This table collects calculated values for 7 cobalt-doped crystals. The properties shown are substitution energy, change in volume per atom and distance to the site's neighbours, and every value comes from r2SCAN calculations in the unnamed code.

| crystal | crystal structure | defect | substitution energy (eV) | change in volume (%) | mean distance to neighbours (Å) |
|---|---|---|---|---|---|
| Ti2Pt2SiGe | P-4m2 | Co-doped, cell of 24 atoms | 1.5 | -1.9 | 2.43 |
| Ta2Ni | I4/mcm | Co-doped, cell of 24 atoms | 0.2 | -0.1 | 2.57 |
| Ti | hcp | Co-doped, cell of 36 atoms | 0.8 | -1.5 | 2.83 |
| IrSn2 | fluorite | Co-doped, cell of 24 atoms | 1.1 | -1.2 | 2.68 |
| In2Pt | antifluorite | Co-doped, cell of 24 atoms | 2.2 | -1.4 | 2.67 |
| NbAl5Ni2 | I4/mmm | Co-doped, cell of 32 atoms | 0.3 | -0.2 | 2.56 |
| Ir5Sn7 | I4mm | Co-doped, cell of 36 atoms | 0.9 | -0.9 | 2.71 |

Among these crystals, the substitution energy is highest for Co-doped In2Pt, where it reaches 2.2 eV. It is lowest for Co-doped Ta2Ni, at 0.2 eV. As a rule, crystals with a higher substitution energy have a smaller change in volume per atom, though the rule does not hold in every case. We can see an exception when we compare Co-doped IrSn2 with Co-doped Ti. Co-doped IrSn2 has the higher substitution energy (1.1 eV against 0.8 eV), and yet its change in volume per atom of -1.2 % is larger than the -1.5 % of Co-doped Ti.

The defect energies below assume that atoms are exchanged with the pure elements. The defects themselves are neutral.